Calculated maximum zone-centre phonon frequency without LO shift, elastic constant C12, longitudinal speed of sound and elastic constant C33 of crystals that contain cadmium

The table lists the maximum zone-centre phonon frequency without LO shift, elastic constant C12, longitudinal speed of sound and elastic constant C33 of 6 crystals that contain cadmium. All values were calculated with MACE-MPA-0 in MACE.

| crystal | structure | max. phonon at Γ, no LO shift (cm⁻¹) | C12 (GPa) | longitudinal speed of sound (km/s) | C33 (GPa) |
|---|---|---|---|---|---|
| ZnCdSn2Sb4 | I-4 | 171.81 | 35.7 | 3.27 | 54.8 |
| ZnCdO2 | P3m1 | 512.35 | 83.0 | 4.86 | 181.1 |
| MgZn3Cd2O6 | P3m1 | 547.93 | 83.0 | 5.16 | 174.2 |
| Sc2CdSnO6 | P-6m2 | 605.59 | 186.8 | 5.21 | 92.2 |
| CdSnO3 | R3c | 664.96 | 130.4 | 5.72 | 176.0 |
| In2CdGeO6 | P-6m2 | 723.57 | 152.1 | 4.38 | 62.1 |

The table shows a link between the two properties. A higher maximum zone-centre phonon frequency without LO shift mostly comes with a higher elastic constant C12. CdSnO3 and Sc2CdSnO6 go against this tendency. The maximum zone-centre phonon frequency without LO shift of CdSnO3 is higher, 664.96 cm⁻¹ against 605.59 cm⁻¹. Yet its elastic constant C12 is lower, 130.4 GPa against 186.8 GPa. The mean maximum zone-centre phonon frequency without LO shift is 410.70 cm⁻¹ for the 3 crystals that contain zinc. It is 664.71 cm⁻¹ for the remaining crystals. The maximum zone-centre phonon frequency without LO shift ranges from 171.81 cm⁻¹ for ZnCdSn2Sb4 to 723.57 cm⁻¹ for In2CdGeO6.